We calculated the reflectance at 589 nm, volume per atom, median optical transition energy and density of 6 crystals that contain tellurium. The method was r2SCAN+rVV10, and the runs were done in VASP 6.6.1.

| crystal | reflectance at 589 nm (%) | volume per atom (Å³) | median optical transition energy (eV) | density (g/cm³) |
|---|---|---|---|---|
| Bi3SbTe4Se2 (Pm) | 59 | 32.6 | 2.367 | 7.208 |
| PdGeTe3 (C2/m) | 48 | 30.3 | 2.347 | 6.164 |
| Mn3TeO6 (R-3) | 13 | 12.0 | 8.288 | 5.394 |
| Te2C (Cmce) | 41 | 33.6 | 2.309 | 4.396 |
| Ga2TeS2 (I4_1md) | 23 | 25.3 | 5.606 | 4.352 |
| AlGaTeS2 (Imm2) | 22 | 25.2 | 5.887 | 3.799 |

Bi3SbTe4Se2 has the highest reflectance at 589 nm here, 59 %. Mn3TeO6 has the lowest, 13 %. Put the volume per atom next to the reflectance at 589 nm. Where the volume per atom is larger, the reflectance at 589 nm is mostly higher as well. Not every pair follows this. For Te2C, the volume per atom is 33.6 Å³, above the 32.6 Å³ of Bi3SbTe4Se2. But the reflectance at 589 nm of Te2C is 41 %, which is lower than the 59 % of Bi3SbTe4Se2.